Below are HSE06 values of maximum atomic spin moment and maximum gap near the Fermi level for 7 hafnium-doped crystals, all calculated with VASP 6.6.1. The structures had been relaxed with r2SCAN before these calculations.

| crystal | crystal structure | defect | max. spin moment of an atom (μB) | max. gap near the Fermi level (eV) |
|---|---|---|---|---|
| ZnTe | zinc blende | Hf-doped, cell of 32 atoms | 1.1 | 1.6 |
| NbAlO4 | C2/m | Hf-doped, cell of 36 atoms | 0.7 | 3.1 |
| ZnS | wurtzite | Hf-doped, cell of 36 atoms | 1.1 | 3.1 |
| Ba3Nb2O8 | R-3m | Hf-doped, cell of 26 atoms | 0.2 | 5.0 |
| LaNbO4 | I4_1/a | Hf-doped, cell of 48 atoms | 0.1 | 5.2 |
| Y2Si2O7 | C2/m | Hf-doped, cell of 33 atoms | 0.6 | 5.3 |
| MgO | rock salt | Hf-doped, cell of 54 atoms | 1.2 | 5.9 |

- Of all entries, Hf-doped MgO has the largest maximum atomic spin moment, at 1.2 μB, and Hf-doped LaNbO4 the smallest maximum atomic spin moment, at 0.1 μB.
- The values of maximum atomic spin moment scatter without a clear dependence on maximum gap near the Fermi level.
- The mean maximum atomic spin moment is 0.3 μB among the 3 crystals that contain niobium and 1.0 μB among the rest.
- For Hf-doped LaNbO4 and Hf-doped Y2Si2O7, the maximum gap near the Fermi level is almost the same, 5.2 eV and 5.3 eV, whereas the maximum atomic spin moment is clearly different, 0.1 μB and 0.6 μB.